## Band gap and electronic permittivity across crystals that contain gallium

The table below lists the band gap and electronic permittivity of 18 crystals that contain gallium, all calculated with r2SCAN in the unnamed code. A word of caution: this kind of calculation says nothing about whether each crystal can actually be made, and some are known only on paper.

```
crystal       structure  band gap (eV)  electronic relative permittivity
Sc3AlGaInN6          Cm          1.707                               8.0
Al5GaSb6           Pmm2          1.276                              10.9
Ga6AsP5            P3m1          1.420                               9.5
LuYGa2O6           Imm2          4.580                               4.2
Al2Ga2SnO8         C2/m          3.725                               3.3
Sc3Ga2InN6           Cm          1.706                               8.4
Ga2InP3           I-4m2          1.617                               9.6
Y2Sc2GaIn2N7       Imm2          1.619                               8.7
Ga4AsP3            Amm2          1.672                               9.8
Ga2S3                Cc          2.326                               5.5
MgGa2TeSe3           P1          2.194                               6.3
MgZnGaAgS4          I-4          2.414                               5.3
AlGa2Ag3O6         C2/m          1.393                               5.5
Al5GaP6            Pmm2          1.897                               7.6
LiGaSe2           I-42d          2.703                               5.3
Y2Sc2Ga3N7         Imm2          1.381                               8.7
Zn2GaAgS4         I-42m          2.034                               5.9
Ga2TeSe2         I4_1md          2.115                               6.3
```

Looking down the columns, crystals with a larger band gap usually show a lower electronic permittivity. Compare Sc3AlGaInN6 with AlGa2Ag3O6. Although Sc3AlGaInN6 has the larger band gap, 1.707 eV against 1.393 eV, its electronic permittivity of 8.0 is higher than that of AlGa2Ag3O6, 5.5.